Crystals that contain gold: densities of states near the Fermi level

Using FLEUR MaX-R8.1 at the PBE level, we obtain the densities of states near the Fermi level for 9 crystals that contain gold. The table below summarizes them. A relaxation with PBEsol precedes these calculations and fixes the crystal structures. The mean atomic mass does not come from the calculations. It follows directly from the formula.

| crystal | structure | DOS within 0.2 eV of the Fermi level (states/eV per atom) | mean atomic mass (u) |
|---|---|---|---|
| TlAuGe | P6_3mc | 0.436 | 158 |
| LuAuSn | P6_3mc | 0.142 | 164 |
| Al2Cu2Au3Pd2 | P3m1 | 0.344 | 109 |
| Au2PdPbO4 | I-4m2 | 0.356 | 96 |
| In4AuPt | R-3m | 0.346 | 142 |
| AgAu2 | P6_3/mmc | 0.252 | 167 |
| ZnAu7 | P2/m | 0.287 | 181 |
| MgAuSn | P6_3mc | 0.344 | 113 |
| CuAu3 | Cu3Au type | 0.315 | 164 |

Among these crystals, TlAuGe has the highest density of states near the Fermi level, 0.436 states/eV per atom, and LuAuSn the lowest, 0.142 states/eV per atom. Crystals with a higher mean atomic mass mostly have a lower density of states near the Fermi level. TlAuGe and Al2Cu2Au3Pd2 depart from the trend. With a mean atomic mass of 158 u, TlAuGe exceeds Al2Cu2Au3Pd2 (109 u), yet the density of states near the Fermi level of TlAuGe, 0.436 states/eV per atom, is higher than that of Al2Cu2Au3Pd2, 0.344 states/eV per atom. ZnAu7 and LuAuSn form a further exception. ZnAu7 has the higher mean atomic mass (181 u against 164 u), but its density of states near the Fermi level of 0.287 states/eV per atom is higher than the 0.142 states/eV per atom of LuAuSn.